# Films that contain cadmium and their surface energy and mean nearest-neighbour distance

We report the surface energy and mean nearest-neighbour distance of 10 films that contain cadmium. The values were obtained from Stillinger-Weber calculations in LAMMPS.

```json
[
  {"crystal": "Cd3TeSeS(010)", "crystal structure": "Imm2", "film": "8.9 Å", "surface energy (J/m²)": 0.72, "mean nearest-neighbour distance (Å)": 2.6094},
  {"crystal": "CdZnS2(11-20)", "crystal structure": "R3m", "film": "11.8 Å", "surface energy (J/m²)": 1.01, "mean nearest-neighbour distance (Å)": 2.3865},
  {"crystal": "CdHg2Se2S(100)", "crystal structure": "Cmc2_1", "film": "12.8 Å", "surface energy (J/m²)": 0.55, "mean nearest-neighbour distance (Å)": 2.5660},
  {"crystal": "ZnCd2SeS2(010)", "crystal structure": "Cm", "film": "8.0 Å", "surface energy (J/m²)": 0.92, "mean nearest-neighbour distance (Å)": 2.4377},
  {"crystal": "Cd4HgS5(11-20)", "crystal structure": "R3m", "film": "8.4 Å", "surface energy (J/m²)": 0.87, "mean nearest-neighbour distance (Å)": 2.5276},
  {"crystal": "Cd2TeSe(010)", "crystal structure": "Pmn2_1", "film": "8.9 Å", "surface energy (J/m²)": 0.62, "mean nearest-neighbour distance (Å)": 2.6679},
  {"crystal": "ZnCdSe2(11-20)", "crystal structure": "P3m1", "film": "8.4 Å", "surface energy (J/m²)": 0.83, "mean nearest-neighbour distance (Å)": 2.4933},
  {"crystal": "Cd5Se2S3(010)", "crystal structure": "Cm", "film": "8.5 Å", "surface energy (J/m²)": 0.85, "mean nearest-neighbour distance (Å)": 2.5448},
  {"crystal": "ZnCd3Te2Se2(010)", "crystal structure": "Cm", "film": "11.1 Å", "surface energy (J/m²)": 0.66, "mean nearest-neighbour distance (Å)": 2.5996},
  {"crystal": "Cd2HgSeS2(11-20)", "crystal structure": "P3m1", "film": "8.4 Å", "surface energy (J/m²)": 0.78, "mean nearest-neighbour distance (Å)": 2.5424}
]
```

Crystals with a higher surface energy tend to have a smaller mean nearest-neighbour distance. A departure from this pattern appears for Cd3TeSeS(010) and CdHg2Se2S(100). The surface energy is higher for Cd3TeSeS(010) (0.72 J/m²) than for CdHg2Se2S(100) (0.55 J/m²), yet the mean nearest-neighbour distance is larger for Cd3TeSeS(010) (2.6094 Å) than for CdHg2Se2S(100) (2.5660 Å). Separating the 3 crystals that contain tellurium from the rest gives mean surface energy values of 0.67 J/m² and 0.83 J/m², respectively. The surface energy is highest for CdZnS2(11-20) and lowest for CdHg2Se2S(100).